## Table of substitution energy, maximum atomic spin moment and maximum gap near the Fermi level for gallium-doped crystals that contain oxygen

Values of substitution energy, maximum atomic spin moment and maximum gap near the Fermi level are given for 18 gallium-doped crystals that contain oxygen. All were calculated with PBE in VASP.

```
crystal    crystal structure                      defect  substitution energy (eV)  max. spin moment of an atom (μB)  max. gap near the Fermi level (eV)
NiWO4                   P2/c  Ga-doped, cell of 24 atoms                     -1.85                               1.4                                 0.6
Ba2MnO3                 C2/c  Ga-doped, cell of 24 atoms                      0.11                               4.1                                 0.3
SiGeO4                  Pnc2  Ga-doped, cell of 24 atoms                      1.09                               0.1                                 3.0
HfGe2SnO8                I-4  Ga-doped, cell of 48 atoms                      1.37                               0.1                                 2.1
ZrMnO3                   R3c  Ga-doped, cell of 40 atoms                      1.40                               4.3                                 1.5
Y2Ge2O7                Fd-3m  Ga-doped, cell of 44 atoms                      1.61                               0.1                                 3.1
SnO2                    Pbcn  Ga-doped, cell of 24 atoms                      1.66                               0.3                                 1.0
HfGeO4                P6_3mc  Ga-doped, cell of 36 atoms                      2.23                               0.1                                 4.3
MgSn2O3               P2_1/m  Ga-doped, cell of 24 atoms                      2.85                               0.3                                 0.2
SiGeN2O                   Cm  Ga-doped, cell of 30 atoms                      3.98                               0.2                                 3.1
MgSiO3                   R32  Ga-doped, cell of 40 atoms                      4.02                               0.1                                 4.5
Zr2SiSnO8              I-4m2  Ga-doped, cell of 48 atoms                      5.27                               0.1                                 3.3
Hf2SiSnO8              I-4m2  Ga-doped, cell of 48 atoms                      5.27                               0.1                                 3.2
YScSi2O7                  C2  Ga-doped, cell of 33 atoms                      5.52                               0.3                                 4.6
SiO2                      P1  Ga-doped, cell of 24 atoms                      5.57                               0.2                                 5.1
Si3GeO8                  P-4  Ga-doped, cell of 24 atoms                      5.66                               0.4                                 4.1
TiO2                   Fd-3m  Ga-doped, cell of 24 atoms                      6.21                               0.1                                 3.4
TiSi2O6                 C222  Ga-doped, cell of 36 atoms                      6.21                               0.1                                 3.9
```

Crystals with a larger maximum gap near the Fermi level tend to have a higher substitution energy. Against the trend, Ga-doped SiGeO4, although its maximum gap near the Fermi level (3.0 eV) is larger than that of Ga-doped MgSn2O3 (0.2 eV), has a substitution energy of 1.09 eV, which is lower than the 2.85 eV of Ga-doped MgSn2O3. The 9 crystals that contain silicon have a mean substitution energy of 4.73 eV, the remaining ones a mean of 1.73 eV. The defects are neutral. Their energies refer to atoms exchanged with the pure elements.